Below you'll find 10 crystals of space group I422 with their transverse speed of sound, Poisson's ratio and lattice parameter a. These are calculated values. The method was PET-OMAD-S, run in UPET. The mean atomic mass column comes straight from the formula, not from any calculation.

| crystal | transverse speed of sound (km/s) | Poisson's ratio | a (Å) | mean atomic mass (u) |
|---|---|---|---|---|
| HgRhPb4 | 1.1 | 0.3916 | 7.233 | 189 |
| AuPdPb4 | 1.1 | 0.3900 | 7.117 | 189 |
| AuRhPb4 | 1.2 | 0.3805 | 7.014 | 188 |
| PtRhPb4 | 1.3 | 0.3651 | 6.824 | 188 |
| InTlAg2I4 | 1.1 | 0.3427 | 8.195 | 130 |
| Ta4BC | 3.0 | 0.2600 | 5.645 | 124 |
| In4CuAg | 1.4 | 0.3829 | 6.761 | 105 |
| KNaAl2Te4 | 1.8 | 0.2367 | 8.323 | 78 |
| V10SiPbB4 | 4.4 | 0.2212 | 5.826 | 49 |
| ZnAl4Pd | 2.5 | 0.3656 | 6.150 | 47 |

Poisson's ratio and transverse speed of sound mostly move in opposite directions. Where the Poisson's ratio is higher, the transverse speed of sound is usually lower. In4CuAg and InTlAg2I4 go against this. In4CuAg has the higher Poisson's ratio, 0.3829 against 0.3427. Yet its transverse speed of sound is higher, 1.4 km/s against 1.1 km/s. The Poisson's ratio of HgRhPb4 is the highest here, 0.3916. The Poisson's ratio of V10SiPbB4 is the lowest, 0.2212.